Calculations with PBEsol in VASP give the density of states near the Fermi level, volume per atom and maximum atomic spin moment of the 20 crystals of space group C2/m shown in the table.

| crystal | DOS within 0.2 eV of the Fermi level (states/eV per atom) | volume per atom (Å³) | max. spin moment of an atom (μB) |
|---|---|---|---|
| CrCo2CuO4 | 0.24 | 9.946 | 3.29 |
| Sr2TaRuO6 | 0.35 | 12.418 | 0.74 |
| Li2VNiS4 | 0.56 | 14.693 | 1.12 |
| ZrVCo4Si4 | 0.59 | 12.613 | 0.39 |
| SrCaCo4As4 | 0.62 | 16.501 | 0.62 |
| Fe5Co2 | 0.70 | 10.989 | 2.53 |
| CoCu4 | 0.74 | 11.139 | 1.38 |
| Mn2Cu3 | 0.74 | 11.931 | 3.03 |
| Fe5Co3 | 0.74 | 10.954 | 2.53 |
| Ti3Se4 | 0.84 | 18.750 | 0.14 |
| CoCu5 | 0.84 | 11.183 | 1.28 |
| Co3Pd | 1.01 | 11.578 | 1.73 |
| CoIr2Ru3 | 1.04 | 13.087 | 0.55 |
| Co6Pd | 1.06 | 11.055 | 1.70 |
| CoNi2Pt3 | 1.24 | 13.022 | 1.92 |
| CoIr | 1.28 | 12.199 | 0.94 |
| MnCoNi2 | 1.29 | 10.729 | 2.64 |
| Co3NiIr2 | 1.33 | 11.800 | 1.55 |
| Ni7Pt | 1.59 | 11.053 | 0.70 |
| Ni3Pd | 1.60 | 11.522 | 0.71 |

- A larger maximum atomic spin moment tends to go with a smaller volume per atom.
- CoNi2Pt3 departs from this: its maximum atomic spin moment is larger than that of Ni7Pt (1.92 μB against 0.70 μB), yet its volume per atom is larger (13.022 Å³ against 11.053 Å³).
- CrCo2CuO4 has the largest maximum atomic spin moment in the table, at 3.29 μB, and Ti3Se4 the smallest, at 0.14 μB.
- For the 4 crystals that contain copper, the mean maximum atomic spin moment is 2.25 μB, against 1.28 μB for the others.

The calculations do not establish whether all of these crystals can be made, and some of them exist only on paper.